Calculated densities of states near the Fermi level for crystals of space group P4/mmm

Here we have 16 crystals of space group P4/mmm, and the table gives their densities of states near the Fermi level as we calculate them with AM05 in VASP. The structures we start from come out of an earlier relaxation with PBE, not with the method used here. Unlike the other columns, the mean atomic mass follows from the formula rather than from the calculations.

| crystal | DOS within 0.2 eV of the Fermi level (states/eV per atom) | mean atomic mass (u) |
|---|---|---|
| HfRuPb2O6 | 0.374 | 79 |
| Al2CoPt | 0.402 | 77 |
| ZrHfC2 | 0.144 | 73 |
| Ni3Pd | 1.817 | 71 |
| Ba2TaSbO6 | 0.108 | 67 |
| FeCo3 | 1.107 | 58 |
| Sr2NbBiO6 | 0.127 | 57 |
| Al2CoRh | 0.392 | 54 |
| Mn6GaInC2 | 0.857 | 54 |
| BaSrNb2O6 | 0.251 | 51 |
| LuYTi2O6 | 0.374 | 46 |
| Na4Cd2CS2 | 0.399 | 44 |
| CaRhSO2 | 1.001 | 41 |
| Sr2TiNbO6 | 0.201 | 41 |
| CaRuSO2 | 0.544 | 41 |
| K2RuMoO6 | 0.346 | 37 |

If we scan the density of states near the Fermi level column, Ni3Pd comes out on top and Ba2TaSbO6 ends up at the bottom. If we plot mean atomic mass against density of states near the Fermi level for these crystals, we get no clear pattern. Among these crystals, 3 contain strontium. Their density of states near the Fermi level averages 0.193 states/eV per atom, compared with 0.605 states/eV per atom for the others.